**Crystals of space group Cm, band gap and effective hole mass**

For 7 crystals of space group Cm, the table gives the band gap and effective hole mass as calculated with MS2 in GPAW 26.7.0. The geometries come from an earlier relaxation with PBEsol. The mean atomic mass is not a calculated result. It follows from the formula.

| crystal | mean atomic mass (u) | band gap (eV) | hole mass (mₑ) |
|---|---|---|---|
| NaAsSe2 | 64.0 | 0.8 | 0.16 |
| AlGa2As3 | 65.2 | 1.2 | 0.17 |
| Al4SbAs3 | 56.8 | 1.3 | 0.28 |
| Ga3AsP2 | 57.7 | 1.5 | 0.23 |
| AlGa4InN6 | 42.1 | 1.7 | 0.49 |
| Zn2SeS | 60.4 | 2.1 | 0.40 |
| Al3AsP2 | 36.3 | 2.1 | 0.41 |

The largest effective hole mass belongs to AlGa4InN6 (0.49 mₑ), the smallest effective hole mass to NaAsSe2 (0.16 mₑ). Crystals with a larger band gap mostly have a larger effective hole mass as well. Compare Zn2SeS with AlGa4InN6: the band gap is 2.1 eV and 1.7 eV, so Zn2SeS has the larger band gap. The effective hole mass of Zn2SeS (0.40 mₑ) is nevertheless smaller than that of AlGa4InN6 (0.49 mₑ).